Isotopically pure lattice thermal conductivity at 300 K and mean nearest-neighbour distance of crystals that contain antimony

The table below lists the isotopically pure lattice thermal conductivity at 300 K and mean nearest-neighbour distance of 7 crystals that contain antimony. I calculated all values with PBEsol in VASP.

| crystal | structure | lattice thermal conductivity at 300 K, single isotopes (W/(m K)) | mean nearest-neighbour distance (Å) |
|---|---|---|---|
| RbCaSb | P4/nmm | 1 | 3.320 |
| LaPtSb | half-Heusler | 1 | 2.928 |
| AlIn3Sb4 | P3m1 | 9 | 2.762 |
| LiZnSb | P6_3mc | 2 | 2.710 |
| InAlSb2 | R3m | 13 | 2.707 |
| AlGa3InSb5 | R3m | 12 | 2.667 |
| AlGa2Sb3 | Imm2 | 32 | 2.650 |

The largest mean nearest-neighbour distance in the table belongs to RbCaSb (3.320 Å), the smallest to AlGa2Sb3 (2.650 Å). In most cases, the crystals whose isotopically pure lattice thermal conductivity at 300 K is higher are those whose mean nearest-neighbour distance is smaller. Among the exceptions I count AlIn3Sb4 and LiZnSb. Here the crystal with the higher isotopically pure lattice thermal conductivity at 300 K, AlIn3Sb4 (9 W/(m K) against 2 W/(m K)), has the larger mean nearest-neighbour distance (2.762 Å against 2.710 Å).